The table below lists the transverse speed of sound, elastic constant C13 and bulk modulus of 12 crystals that contain lithium, all calculated with SevenNet-l3i5+D3(BJ) in SevenNet 0.13.0.

| crystal | transverse speed of sound (km/s) | C13 (GPa) | bulk modulus (GPa) |
|---|---|---|---|
| NaLiTa2O6 (P4/mmm) | 3.945 | 72.57 | 200.94 |
| LiNbAgSbO6 (R3) | 3.440 | 110.82 | 151.70 |
| NaLiNbSbO6 (R3) | 4.049 | 98.88 | 141.61 |
| KLiNbSbO6 (R3) | 3.950 | 81.85 | 124.02 |
| Li8GeO6 (R-3) | 4.643 | 51.48 | 102.73 |
| LiTaNbAgO6 (R3) | 1.911 | 38.25 | 85.09 |
| KLiTaNbO6 (R3) | 2.512 | 22.46 | 72.99 |
| LiPbBO4 (I-4) | 2.276 | 55.93 | 70.70 |
| Li2TaOF5 (P3_1) | 2.663 | 35.70 | 56.02 |
| CaLiGaAs2 (P3m1) | 2.301 | 31.69 | 47.78 |
| LiGaSe2 (I-42d) | 1.888 | 33.80 | 38.62 |
| Li2BiCl5 (I4/m) | 1.724 | 8.36 | 21.88 |

Of all the crystals listed, Li8GeO6 has the highest transverse speed of sound (4.643 km/s) and Li2BiCl5 the lowest (1.724 km/s). As a rule, though not in every case, the crystals with a higher transverse speed of sound are also those with a higher bulk modulus. Li8GeO6 and NaLiTa2O6 run against this tendency. Although the transverse speed of sound of Li8GeO6 is higher, 4.643 km/s as against 3.945 km/s, its bulk modulus (102.73 GPa) is lower than that of NaLiTa2O6 (200.94 GPa). The same holds for Li2TaOF5 relative to LiTaNbAgO6, where the transverse speed of sound is higher for Li2TaOF5 (2.663 km/s versus 1.911 km/s) while the bulk modulus is lower for Li2TaOF5, at 56.02 GPa against 85.09 GPa.